Calculations with PBE in VASP 6.6.1 give the Debye temperature, mean nearest-neighbour distance, Young's modulus and density of states near the Fermi level shown here. The set holds 11 crystals that contain nitrogen.

| crystal | structure | elastic Debye temperature (K) | mean nearest-neighbour distance (Å) | Young's modulus (GPa) | DOS within 0.2 eV of the Fermi level (states/eV per atom) |
|---|---|---|---|---|---|
| Al3SbPN | P3m1 | 322 | 2.19 | 63.6 | 0.3 |
| Al3AsN2 | P3m1 | 498 | 2.00 | 124.4 | 0.2 |
| WMoN2 | Pmm2 | 504 | 2.18 | 357.1 | 0.5 |
| Hf3CrN4 | Pm-3m | 540 | 2.24 | 395.9 | 0.3 |
| Hf3TiCN3 | P4mm | 565 | 2.19 | 421.6 | 0.3 |
| TiGa3N4 | Pm-3m | 618 | 2.15 | 268.2 | 0.3 |
| NbCr2MoN2 | P4mm | 640 | 2.05 | 381.5 | 0.4 |
| Ti2NCl | P-6m2 | 667 | 2.27 | 254.7 | 0.5 |
| Ti3NbN4 | Pm-3m | 854 | 2.15 | 465.4 | 0.4 |
| Ti3CN2 | P-3m1 | 936 | 2.13 | 462.8 | 0.4 |
| Ti2CN | P4/mmm | 956 | 2.14 | 479.8 | 0.3 |

At the top of the range is Ti2CN, with the highest Debye temperature: 956 K. At the bottom is Al3SbPN, with 322 K. Crystals with a higher Debye temperature mostly have a higher Young's modulus as well. The trend is not strict. Take Ti2NCl and Hf3CrN4. Ti2NCl has the higher Debye temperature, 667 K against 540 K. But its Young's modulus is lower, 254.7 GPa against 395.9 GPa. Compare Al3AsN2 with WMoN2. Their Debye temperature values, 498 K and 504 K, nearly match. Their Young's modulus values, 124.4 GPa and 357.1 GPa, clearly do not. A mean Debye temperature of 766 K holds for the 6 crystals that contain titanium. The remaining crystals average 501 K.